Below are calculated volume per atom, elastic constant C11, density and elastic constant C12 for 9 crystals that contain fluorine. The method throughout is PET-OMat-S, and the code is UPET.

```
crystal,structure,volume per atom (Å³),C11 (GPa),density (g/cm³),C12 (GPa)
ZrNbF6,Fm-3m,19.24,190.7,3.2,14.4
K3TeF,Pm-3m,30.28,39.9,2.9,9.4
KMgF3,cubic perovskite,13.31,122.3,3.0,39.3
TaClF3,cubic perovskite,13.68,365.8,6.6,31.2
K3SF,Pm-3m,26.46,55.0,2.1,7.3
ZrNiF6,Fm-3m,16.48,195.3,3.3,29.0
CsMnF3,cubic perovskite,17.00,91.7,4.8,40.3
VCrCl2F6,Fm-3m,13.24,135.3,3.6,84.9
HfVF6,Fm-3m,17.46,202.9,4.1,9.8
```

Of all the entries, TaClF3 has the highest density, at 6.6 g/cm³, and K3SF has the lowest, at 2.1 g/cm³. Crystals with a higher density tend to have a higher elastic constant C11 as well, though this is a tendency and not a strict rule. For CsMnF3 and ZrNbF6 the rule breaks down. The density is 4.8 g/cm³ for CsMnF3 and 3.2 g/cm³ for ZrNbF6, while the elastic constant C11 is 91.7 GPa for CsMnF3 and 190.7 GPa for ZrNbF6, so the elastic constant C11 of CsMnF3 is lower. Split the table in two: the 3 crystals that contain potassium average 2.7 g/cm³ in density, and the rest average 4.3 g/cm³.